This table covers 6 cadmium-doped crystals that contain nitrogen. Their maximum gap near the Fermi level and maximum atomic spin moment were calculated with HSE06 using VASP. All structures were first relaxed with r2SCAN.

| crystal | crystal structure | defect | max. gap near the Fermi level (eV) | max. spin moment of an atom (μB) |
|---|---|---|---|---|
| BN | zinc blende | Cd-doped, cell of 54 atoms | 4.2 | 0.1 |
| Y3InN4 | R-3m | Cd-doped, cell of 32 atoms | 1.7 | 0.1 |
| AlN | wurtzite | Cd-doped, cell of 36 atoms | 4.3 | 0.2 |
| ScAl2GaN4 | Pm | Cd-doped, cell of 32 atoms | 3.4 | 0.2 |
| Zn2GaNO2 | Cmc2_1 | Cd-doped, cell of 36 atoms | 1.0 | 0.3 |
| Si3N4 | P6_3/m | Cd-doped, cell of 42 atoms | 4.1 | 0.5 |

Across these crystals, maximum atomic spin moments and maximum gaps near the Fermi level vary without evident connection.